The following values of density, mean nearest-neighbour distance and formation energy for 18 crystals that contain copper are calculated, not measured. The calculations used PBE as implemented in VASP 6.6.1.

| crystal | structure | density (g/cm³) | mean nearest-neighbour distance (Å) | formation energy (eV/atom) |
|---|---|---|---|---|
| Ni3Cu5Pt2 | C2/m | 11.817 | 2.5622 | -0.09 |
| Cu2AgAu2PdSn2 | Pm | 11.523 | 2.7561 | -0.12 |
| Ga2Cu2Pt | R3m | 10.518 | 2.6138 | -0.12 |
| Al3Co2CuW2 | Pmmm | 9.718 | 2.5730 | 0.00 |
| Cu2Au2TeSe | Amm2 | 8.890 | 2.4728 | 0.03 |
| Cu3AuSn4 | P-3m1 | 8.774 | 2.6546 | -0.07 |
| BaCu3Ru4O12 | Im-3 | 7.147 | 2.0051 | -1.05 |
| CuAuI2 | P3m1 | 6.828 | 2.6657 | -0.13 |
| Al5Cu3AgAu | Cm | 6.735 | 2.5110 | -0.19 |
| CuAuCl2 | P3m1 | 6.181 | 2.3048 | -0.15 |
| Al8CoCuPt2 | Cmmm | 6.008 | 2.5147 | -0.42 |
| CuSe | P6_3/mmc | 5.745 | 2.3920 | -0.13 |
| InCuO | Cmme | 5.734 | 2.0248 | -0.48 |
| ScGa3Cu4O8 | P-3m1 | 5.565 | 1.9106 | -1.57 |
| BaCuF3 | cubic perovskite | 5.460 | 2.3175 | -2.52 |
| AlCuO2 | P4mm | 4.634 | 1.9400 | -1.32 |
| MgCuGe2O4 | Pm | 3.698 | 1.9115 | -1.26 |
| NaCuH2O2 | Pccm | 3.408 | 1.4200 | -0.86 |

The largest mean nearest-neighbour distance here belongs to Cu2AgAu2PdSn2 (2.7561 Å), and the smallest to NaCuH2O2 (1.4200 Å). The mean nearest-neighbour distance and the density tend to go up and down together across the table. Compare Ni3Cu5Pt2 and CuAuI2: the density is higher for Ni3Cu5Pt2 (11.817 g/cm³ as opposed to 6.828 g/cm³), yet the mean nearest-neighbour distance of Ni3Cu5Pt2 is smaller, at 2.5622 Å against 2.6657 Å.